**Calculated elastic constant C33, maximum zone-centre phonon frequency without LO shift and elastic constant C44 of crystals of three elements**

Calculations with MACE-MPA-0 in MACE gave the elastic constant C33, maximum zone-centre phonon frequency without LO shift and elastic constant C44 shown here for 12 crystals of three elements.

```
crystal,structure,C33 (GPa),"max. phonon at Γ, no LO shift (cm⁻¹)",C44 (GPa)
GaBiO4,P3_121,51.8,657.0,2
TiMo3N4,P-6m2,742.7,591.4,153
AuPO2,R-3m,241.7,526.1,21
DyYN2,P4/mmm,316.3,428.0,123
NiPb3P4,I-42m,60.3,301.8,7
CoMo6Se8,R-3,124.6,271.9,30
FeCo2Ni4,R-3m,371.6,266.2,81
Ti2InCu,I4/mmm,140.5,234.1,89
ZrInNi2,P6_3/mmc,236.6,211.8,53
Pd4GeSn,P-6m2,174.6,210.4,15
MnCrTe2,R3m,54.7,198.3,8
LaTlTe2,R-3m,43.2,122.1,16
```

The table shows a tendency for the elastic constant C33 to be higher in crystals whose elastic constant C44 is higher. Against the trend, Ti2InCu, although its elastic constant C44 (89 GPa) is higher than that of AuPO2 (21 GPa), has an elastic constant C33 of 140.5 GPa, which is lower than the 241.7 GPa of AuPO2. LaTlTe2 and NiPb3P4 also depart from the tendency. LaTlTe2 has the higher elastic constant C44 (16 GPa vs. 7 GPa) but the lower elastic constant C33 (43.2 GPa vs. 60.3 GPa). Across the table, the elastic constant C44 ranges from 2 GPa for GaBiO4 to 153 GPa for TiMo3N4.